A computational survey of distance to the site's neighbours, change in volume per atom and gap between filled and empty levels in point defects in crystals that contain gallium

The distance to the site's neighbours, change in volume per atom and gap between filled and empty levels of 9 point defects in crystals that contain gallium were determined by HSE06 calculations in the unnamed plane-wave code and are presented below.

| crystal | crystal structure | defect | mean distance to neighbours (Å) | change in volume (%) | gap between filled and empty levels (eV) |
|---|---|---|---|---|---|
| GaCd2AgTe4 | I-42m | Zn-doped, cell of 32 atoms | 2.6567 | -0.3 | 0.000 |
| Ga4CdBi4S | Cm | Hg-doped, cell of 30 atoms | 2.8408 | 1.1 | 0.000 |
| GaAgO2 | Pna2_1 | S-doped, cell of 32 atoms | 2.2575 | 3.0 | 1.411 |
| TaGaO4 | P2/c | 12.5% S | 2.4071 | 11.0 | 3.040 |
| Ga4SnSb2Te | I-42m | P-doped, cell of 32 atoms | 2.4281 | -2.7 | 0.000 |
| SrGa2Te4 | Cccm | Ag-doped, cell of 28 atoms | 3.6502 | -1.7 | 0.000 |
| Al4Ga2P3N3 | P3m1 | Sn-doped, cell of 48 atoms | 2.4215 | 1.1 | 0.000 |
| Ga2Te5 | I4/m | 25% Zn | 2.6749 | -4.0 | 0.000 |
| GaIn3Sb4 | I-42m | Pb-doped, cell of 32 atoms | 2.9534 | 2.6 | 0.000 |

With some exceptions, the crystals with a larger distance to the site's neighbours show a smaller gap between filled and empty levels. This tendency is not without exceptions. Although TaGaO4 with 12.5% S has the larger distance to the site's neighbours (2.4071 Å against 2.2575 Å for S-doped GaAgO2), its gap between filled and empty levels of 3.040 eV is larger than that of S-doped GaAgO2, 1.411 eV. The distance to the site's neighbours of TaGaO4 with 12.5% S (2.4071 Å) is close to that of P-doped Ga4SnSb2Te (2.4281 Å), whereas their gap between filled and empty levels values, 3.040 eV and 0.000 eV, are distinctly different.